**Films that contain arsenic: ionisation energy, surface energy, mean nearest-neighbour distance and minimum direct gap**

Below you find the ionisation energy, surface energy, mean nearest-neighbour distance and minimum direct gap of 12 films that contain arsenic. None of these values were measured. They were calculated with LDA in GPAW.

| crystal | crystal structure | film | ionisation energy (eV) | surface energy (J/m²) | mean nearest-neighbour distance (Å) | minimum direct gap (eV) |
|---|---|---|---|---|---|---|
| BeGeAs2(11-20) | R3m | 3.8 Å | 5.52 | 0.776 | 2.23 | 1.3 |
| AlGa4As5(010) | Cm | 4.0 Å | 5.50 | 0.679 | 2.38 | 1.7 |
| CuAsS(100) | Pnma | 5.6 Å | 4.75 | 0.625 | 2.20 | 0.3 |
| AlIn3As4(010) | Cm | 8.4 Å | 5.22 | 0.681 | 2.51 | 1.1 |
| InAgAsI(11-20) | R3m | 6.5 Å | 5.49 | 0.398 | 2.59 | 0.9 |
| Zn2AsBr(11-20) | R3m | 8.1 Å | 5.47 | 0.321 | 2.36 | 1.1 |
| AlGaInAs3(11-20) | P3m1 | 6.1 Å | 5.31 | 0.784 | 2.46 | 0.6 |
| CaBe2As2(11-20) | P-3m1 | 7.6 Å | 4.29 | 0.862 | 2.34 | 1.8 |
| Ga3AlAs4(010) | Cm | 7.9 Å | 5.48 | 0.728 | 2.41 | 1.6 |
| Ga3AsP2(010) | Imm2 | 11.7 Å | 5.32 | 0.975 | 2.35 | 1.4 |
| AlGa2In2As5(010) | Cm | 8.2 Å | 5.22 | 0.722 | 2.46 | 1.2 |
| Al2GaAsP2(11-20) | P3m1 | 7.8 Å | 5.67 | 0.963 | 2.34 | 1.4 |

Sorting the crystals by minimum direct gap does not sort them by ionisation energy. No clear link between the two appears here. Which crystal has the highest ionisation energy? The answer is Al2GaAsP2(11-20), with 5.67 eV. The lowest ionisation energy is found for CaBe2As2(11-20), with 4.29 eV.